## Crystals that contain lutetium: minimum direct gaps

Below are the minimum direct gaps of 15 crystals that contain lutetium. None of these numbers are measured. They come from LDA (VWN) calculations done in FLEUR. Before these calculations, the structures had been relaxed with a different method, PBEsol. The mean atomic mass in the table is not a calculated result. It follows directly from the formula.

```
crystal       structure  mean atomic mass (u)  minimum direct gap (eV)
LuNiSb     half-Heusler                 118.5                     1.21
LuAgO2             R-3m                  78.7                     2.94
LaLuO3             R-3c                  72.4                     3.82
LaLuO3             P3m1                  72.4                     4.28
LuTaO4            P-4m2                  70.0                     2.61
LuScInN3           I4mm                  62.8                     0.34
LuYO3             P-3m1                  62.4                     4.18
LuYO3              P3m1                  62.4                     4.19
LuGaO3              R3c                  58.5                     3.51
LuGaO3         P6_3/mmc                  58.5                     2.73
LuNbO4            P-4m2                  55.3                     1.99
LiLuO2             R-3m                  53.5                     4.46
LuGa2InO6         P-3m1                  52.5                     1.78
LuGa2InO6            R3                  52.5                     2.57
LuYAl2O6         P4/mmm                  41.4                     3.53
```

For these crystals, knowing the minimum direct gap does not help much in guessing the mean atomic mass. Averaged over the 3 entries that contain indium, the minimum direct gap is 1.56 eV, compared with 3.29 eV for the remaining ones.